### Computed maximum zone-centre phonon frequency without LO shift, mean nearest-neighbour distance, elastic constant C44 and minimum optical phonon frequency for crystals of two elements

For 13 crystals of two elements, the maximum zone-centre phonon frequency without LO shift, mean nearest-neighbour distance, elastic constant C44 and minimum optical phonon frequency were calculated in LAMMPS 22 Jul 2025 with EAM, and the table collects the results.

| crystal | max. phonon at Γ, no LO shift (cm⁻¹) | mean nearest-neighbour distance (Å) | C44 (GPa) | min. optical phonon at Γ (cm⁻¹) |
|---|---|---|---|---|
| Ti3Ta2 (P3m1) | 271.4 | 2.9122 | 2 | 11 |
| TaAg3 (Cu3Au type) | 183.0 | 2.8916 | 65 | 114 |
| Au7Pt (Fm-3m) | 130.3 | 2.8705 | 43 | 46 |
| Al7Pt (Fm-3m) | 331.3 | 2.8112 | 51 | 94 |
| Au5Pd3 (P4mm) | 175.3 | 2.8070 | 52 | 35 |
| Al5Cu (R-3c) | 303.7 | 2.8058 | 27 | 76 |
| AgPt3 (Cu3Au type) | 188.1 | 2.7720 | 84 | 104 |
| AlPt3 (Cu3Au type) | 273.6 | 2.7689 | 75 | 93 |
| Pd2Pt3 (I4/mmm) | 193.4 | 2.7482 | 81 | 66 |
| NiW3 (Fm-3m) | 208.5 | 2.6969 | 131 | 179 |
| Fe3Pt (Cu3Au type) | 262.2 | 2.5650 | 84 | 145 |
| Co5Pd (R32) | 298.4 | 2.5310 | 57 | 111 |
| Co2Cu (CdI2 type) | 267.2 | 2.5026 | 51 | 103 |

For elastic constant C44, the extremes were NiW3 at 131 GPa and Ti3Ta2 at 2 GPa. On the whole, the elastic constant C44 rose with the minimum optical phonon frequency, though not in every case. A counterexample was Co2Cu compared with Pd2Pt3. Its minimum optical phonon frequency of 103 cm⁻¹ exceeded the 66 cm⁻¹ of Pd2Pt3, but its elastic constant C44 of 51 GPa was lower than the 81 GPa of Pd2Pt3. A further exception appeared when Al5Cu was compared with Au5Pd3. Despite the higher minimum optical phonon frequency of Al5Cu (76 cm⁻¹, against 35 cm⁻¹ for Au5Pd3), the elastic constant C44 of Al5Cu came out lower: 27 GPa for Al5Cu and 52 GPa for Au5Pd3.